Calculated Fermi velocity and density of states near the Fermi level for crystals that contain molybdenum

This table contains calculated values of the Fermi velocity and density of states near the Fermi level for 9 crystals that contain molybdenum. The calculations were made with PBE in CP2K. Structures relaxed beforehand with PBEsol were used. Unlike the other values, the mean atomic mass is obtained from the formula alone.

```
crystal,structure,mean Fermi velocity (×10⁵ m/s),mean atomic mass (u),DOS within 0.2 eV of the Fermi level (states/eV per atom)
ReMo2,Fmmm,6.708,126,0.866
TiNiWMo,F-43m,2.773,97,1.247
NiMo2,fluorite,3.604,84,1.262
ZrVMo2,P2/m,3.943,84,1.120
MgNbMo2,P2/m,4.140,77,0.722
WMoN2,Imm2,5.883,77,0.515
FeMo,Cmme,4.568,76,0.718
MoN,WC type,6.472,55,0.527
MoC,zinc blende,3.929,54,0.603
```

The density of states near the Fermi level ranges from 0.515 states/eV per atom for WMoN2 to 1.262 states/eV per atom for NiMo2. Crystals with a higher density of states near the Fermi level tend to have a higher mean atomic mass as well. This does not hold for NiMo2 and ReMo2. The density of states near the Fermi level of NiMo2 is higher, 1.262 states/eV per atom against 0.866 states/eV per atom, while its mean atomic mass is lower, 84 u against 126 u. MoC is also an exception. Although a higher density of states near the Fermi level is recorded for MoC than for WMoN2 (0.603 states/eV per atom vs. 0.515 states/eV per atom), a lower mean atomic mass is obtained for it (54 u vs. 77 u).